# Calculated formation energy, volume per atom and band gap of crystals of space group Cm

Values of formation energy, volume per atom and band gap for 14 crystals of space group Cm are given below. They were calculated with Quantum ESPRESSO 7.5 at the PBE level.

\begin{tabular}{lrrr}
\hline
crystal & formation energy (eV/atom) & volume per atom (Å³) & band gap (eV) \\
\hline
Sc3AlO6 & -3.290 & 11.511 & 3.74 \\
NaAgN2O4 & -0.515 & 15.250 & 1.87 \\
CuAgN2O4 & -0.165 & 16.324 & 1.50 \\
ZnGeSn2O4 & -1.162 & 17.072 & 1.31 \\
Mg2Zn2CdO5 & -1.796 & 13.061 & 1.14 \\
ZnCdSn2O6 & -1.424 & 13.605 & 0.89 \\
Mg2CdHgTe4 & -0.591 & 35.549 & 0.88 \\
Cd3Se2S & -0.622 & 28.565 & 0.57 \\
Ba4Zn2Bi2AsP & -0.831 & 34.284 & 0.40 \\
Y2In3BN6 & -0.391 & 14.898 & 0.39 \\
Si2GeC & 0.194 & 15.187 & 0.00 \\
Si4GeC3 & 0.200 & 12.831 & 0.00 \\
In4As3P & -0.238 & 28.782 & 0.00 \\
Nb2AsP3 & -0.670 & 16.707 & 0.00 \\
\hline
\end{tabular}

The volume per atom ranges from 11.511 Å³ for Sc3AlO6 to 35.549 Å³ for Mg2CdHgTe4. No clear link between the band gap and the volume per atom is seen here. ZnCdSn2O6 and Mg2CdHgTe4 are close in band gap (0.89 eV, 0.88 eV) but not in volume per atom (13.605 Å³, 35.549 Å³).